Here are 16 crystals that contain oxygen. We calculated their band gaps with BLYP, using SIESTA 5.4.2. We didn't relax the structures in this step. They'd been relaxed with PBE before. Don't count the mean atomic mass as a result. It comes from the formula alone.

```
crystal             band gap (eV)  mean atomic mass (u)
Ba4CaZr5O15 (Cmmm)           3.13                    51
TiSiO4 (Cmmm)                1.06                    23
HfTaNbVO8 (Cmm2)             0.00                    53
Lu2Si2O7 (C2/m)              4.75                    47
MnZnO2 (C2/m)                0.00                    38
HfSi2GeO8 (I-4m2)            1.03                    36
SrHfTi2O6 (R32)              0.00                    46
NaSn2HO5 (Cm)                0.00                    38
ZrHfTaNbO8 (Cmm2)            0.00                    56
Ba4SrZr5O15 (Cmmm)           3.14                    53
TaNbO5 (C2/m)                1.71                    51
TiGeO4 (Cmmm)                1.11                    31
ScAlO3 (C2/m)                4.04                    24
YTaO4 (C2/c)                 3.99                    56
Ba4MgZr5O15 (Cmmm)           2.88                    51
TiNbV2O8 (C2/m)              0.00                    31
```

Sort by the band gap and look at the mean atomic mass. It jumps around. No clear relation. There are 4 crystals here that contain hafnium. On average their band gap is 0.26 eV, against 2.15 eV for the remaining ones.